What you see in the table are the band gap, lattice parameter a and formation energy of 10 crystals of space group R-3c that contain oxygen, calculated with HSE06 using the unnamed plane-wave code.

```
crystal  band gap (eV)   a (Å)  formation energy (eV/atom)
SeO3               2.5  4.6198                      −0.052
TeO3               3.0  4.9577                      −0.778
Ga2O3              4.6  4.9815                      −1.929
ScGaO3             5.7  5.2615                      −2.665
LuGaO3             5.6  5.3895                      −2.716
YGaO3              5.9  5.4186                      −2.785
In2O3              2.8  5.4922                      −1.606
LaGaO3             5.5  5.5264                      −2.797
Y2O3               6.1  5.7671                      −3.689
Gd2O3              5.4  5.8941                      −3.502
```

The formation energy and the lattice parameter a mostly pull in opposite directions here. Where the formation energy is higher, the lattice parameter a is usually smaller. Not every pair fits. For In2O3 the formation energy is −1.606 eV/atom and for ScGaO3 it is −2.665 eV/atom, so In2O3 is ahead there. Its lattice parameter a, however, is larger: 5.4922 Å for In2O3, 5.2615 Å for ScGaO3. The lattice parameter a spans from 4.6198 Å for SeO3 up to 5.8941 Å for Gd2O3. The lattice parameter a increases steadily in ScGaO3 5.2615 Å, YGaO3 5.4186 Å, LaGaO3 5.5264 Å, where one element steps down its group in the periodic table.